**Change in volume per atom and distance to the site's neighbours for a set of point defects in crystals that contain germanium**

This table records the change in volume per atom and distance to the site's neighbours calculated for 12 point defects in crystals that contain germanium. MACE was used with MACE-MPA-0 throughout.

| crystal | crystal structure | defect | change in volume (%) | mean distance to neighbours (Å) |
|---|---|---|---|---|
| BaGeB2O6 | R-3 | 7.14% Al | 1.3 | 1.801 |
| Si5GeN8 | Pm | 20% Sb | 7.7 | 2.014 |
| Si3Ge2C | Cm | 8.33% B | 0.3 | 2.028 |
| MgGeO3 | R-3 | Cu-doped, cell of 40 atoms | 0.2 | 2.145 |
| Hf2SiGeO8 | I-4 | Bi-doped, cell of 24 atoms | 3.7 | 2.352 |
| SnGeSiC | R3m | Bi-doped, cell of 28 atoms | 1.2 | 2.450 |
| SiGe | Cmc2_1 | 25% Ga, +2.4% biaxial strain in the (10-10) plane | 1.0 | 2.464 |
| Ti4Co7Ge6 | Im-3m | 7.14% Au | 2.0 | 2.541 |
| Ru4Si3Ge | R3 | 25% Mn | -2.5 | 2.691 |
| MoSiGe | I4mm | Ga-doped, cell of 27 atoms | 0.7 | 2.713 |
| GeS | R3m | 12.5% Sb, −3% biaxial strain in the (0001) plane | 7.4 | 2.783 |
| TiSiGe | Fdd2 | 8.33% Zr | 1.2 | 2.794 |

The largest distance to the site's neighbours in the table, 2.794 Å, was found for TiSiGe with 8.33% Zr. The smallest, 1.801 Å, was found for BaGeB2O6 with 7.14% Al. The changes in volume per atom did not follow the distances to the site's neighbours in any clear way. A pair with nearly equal distance to the site's neighbours was Si5GeN8 with 20% Sb, at 2.014 Å, and Si3Ge2C with 8.33% B, at 2.028 Å. The change in volume per atom was 7.7 % for the first and 0.3 % for the second.